For 6 crystals that contain oxygen I computed the effective electron mass and band gap with PBE in SIESTA, and the results are collected in the table below. Before these calculations, all structures had been relaxed with PBEsol. The mean atomic mass is included for reference and follows from the formula, not from any calculation.

\begin{tabular}{lrrrr}
\hline
crystal & structure & electron mass (mₑ) & mean atomic mass (u) & band gap (eV) \\
\hline
ZnCdSb2O7 & Imma & 0.182 & 48.5 & 0.61 \\
ZrSnPb2O6 & Amm2 & 0.330 & 72.0 & 2.31 \\
RbLiTaNbO6 & R3m & 0.797 & 46.2 & 2.52 \\
MgZnSiO4 & I2\_12\_12\_1 & 0.374 & 26.0 & 3.55 \\
Sr3TaAl3Si2O14 & P321 & 1.323 & 35.0 & 4.67 \\
LuYAl2O6 & R32 & 1.380 & 41.4 & 5.37 \\
\hline
\end{tabular}

The band gap spans from 0.61 eV for ZnCdSb2O7 up to 5.37 eV for LuYAl2O6. As a rough rule in this table, the band gap is larger for crystals whose effective electron mass is larger, although not every pair follows it. The trend breaks for RbLiTaNbO6 relative to MgZnSiO4, where a larger effective electron mass (0.797 mₑ rather than 0.374 mₑ) comes with a band gap that is smaller, namely 2.52 eV rather than 3.55 eV.